Values of lattice parameter a and density are given for 11 crystals of space group P-4m2 that contain sulfur. They were obtained from MACE-MPA-0 calculations run in MACE.

```
crystal  a (Å)  density (g/cm³)
MgZnS2    3.94            2.948
CdCuS2    3.94            4.593
Zn2SeS    3.95            4.575
InAgS2    4.05            4.711
HfTiS4    4.28            5.109
Cd2SeS    4.31            4.943
Hg2SeS    4.34            7.312
HfSnS4    4.35            5.331
Hf3SnS8   4.37            5.956
ZrHfS4    4.40            5.297
Pb2SeS    4.78            5.644
```

The table shows a broad positive relation between lattice parameter a and density: a larger lattice parameter a usually accompanies a higher density. The trend does not hold for ZrHfS4 relative to Hg2SeS: lattice parameter a 4.40 Å against 4.34 Å, density 5.297 g/cm³ against 7.312 g/cm³. The crystal with the larger lattice parameter a thus has the lower density. Values of density along a group: Zn2SeS 4.575 g/cm³, Cd2SeS 4.943 g/cm³, Hg2SeS 7.312 g/cm³. Each step down the group increases the density. Hg2SeS (lattice parameter a 4.34 Å) and HfSnS4 (lattice parameter a 4.35 Å) are nearly equal in lattice parameter a but not in density, which is 7.312 g/cm³ for Hg2SeS and 5.331 g/cm³ for HfSnS4. The density ranges from 2.948 g/cm³ for MgZnS2 to 7.312 g/cm³ for Hg2SeS.